### Tin-doped crystals that contain cobalt: change in volume per atom, distance to the site's neighbours and substitution energy

For 10 tin-doped crystals that contain cobalt, we compute the change in volume per atom, distance to the site's neighbours and substitution energy with MACE-MPA-0, using MACE 0.3.16, and collect the results in the table below.

| crystal | crystal structure | defect | change in volume (%) | mean distance to neighbours (Å) | substitution energy (eV) |
|---|---|---|---|---|---|
| AlCo | CsCl type | Sn-doped, cell of 32 atoms | 1.9 | 2.5276 | 1.83 |
| VCo2Si6 | P-3m1 | Sn-doped, cell of 36 atoms | 1.7 | 2.7121 | 0.38 |
| NbCoSb | half-Heusler | Sn-doped, cell of 24 atoms | 0.2 | 2.6193 | -0.19 |
| CoNiSi2 | Pmc2_1 | Sn-doped, cell of 32 atoms | 2.5 | 2.5553 | 1.62 |
| AlCo2Si2 | P-3m1 | Sn-doped, cell of 45 atoms | 1.3 | 2.4786 | 2.08 |
| CoSi | P2_13 | Sn-doped, cell of 32 atoms | 2.9 | 2.6414 | 2.46 |
| Al6Co | R-3m | Sn-doped, cell of 28 atoms | 2.5 | 2.5721 | 1.05 |
| CoSi2 | fluorite | Sn-doped, cell of 24 atoms | 6.8 | 2.6707 | 4.57 |
| CoNiSi4 | R-3m | Sn-doped, cell of 24 atoms | 3.2 | 2.6460 | 1.51 |
| ZrCoSb | half-Heusler | Sn-doped, cell of 24 atoms | 0.3 | 2.6580 | 0.69 |

Most crystals follow one pattern here: the higher the substitution energy, the larger the change in volume per atom. Sn-doped AlCo2Si2 does not follow this trend. Its substitution energy is higher than that of Sn-doped Al6Co (2.08 eV against 1.05 eV), but its change in volume per atom is smaller (1.3 % against 2.5 %). The mean substitution energy is 2.10 eV for the 6 crystals that contain silicon, compared with 0.84 eV for the rest of the table. Sn-doped CoSi2 has the highest substitution energy in the table (4.57 eV), and Sn-doped NbCoSb has the lowest substitution energy (-0.19 eV). These energies describe neutral defects, with atoms exchanged with the pure elements.